## Crystals of space group P3m1 that contain sulfur: effective electron mass, formation energy, minimum direct gap and effective hole mass

The table below lists the effective electron mass, formation energy, minimum direct gap and effective hole mass of 10 crystals of space group P3m1 that contain sulfur, all calculated with PBE in GPAW 26.7.0.

```
crystal	electron mass (mₑ)	formation energy (eV/atom)	minimum direct gap (eV)	hole mass (mₑ)
Mg6Te2SeS3	0.23	-1.17	1.4	0.497
RbLiS2	0.51	-0.78	1.2	1.050
Zn2PbSeS2	1.20	-0.61	0.9	1.893
Zn5CdSe3S3	0.12	-0.72	1.1	0.322
Zn5SnSe3S3	0.84	-0.63	1.0	0.486
KLiS2	0.50	-0.85	1.2	0.995
Zn5Hg3S8	0.09	-0.55	0.5	0.336
Zn3Pb5SeS7	1.04	-0.50	1.2	1.718
CsLiS2	0.57	-0.73	1.2	2.085
Zn6Se5S	0.11	-0.72	1.2	0.288
```

In terms of effective hole mass, the table spans from Zn6Se5S, at 0.288 mₑ, up to CsLiS2, at 2.085 mₑ. Crystals with a larger effective hole mass tend to have a larger effective electron mass as well. An example of an exception is provided by RbLiS2 and Zn5SnSe3S3. The effective hole mass is larger for RbLiS2 (1.050 mₑ) than for Zn5SnSe3S3 (0.486 mₑ), but the effective electron mass is smaller for RbLiS2, at 0.51 mₑ against 0.84 mₑ. In the sequence KLiS2 0.995 mₑ, RbLiS2 1.050 mₑ, CsLiS2 2.085 mₑ, where only one element changes down a group, each step brings an increase in effective hole mass.

These results do not establish that each crystal can actually be made. Some of the structures considered exist only on paper.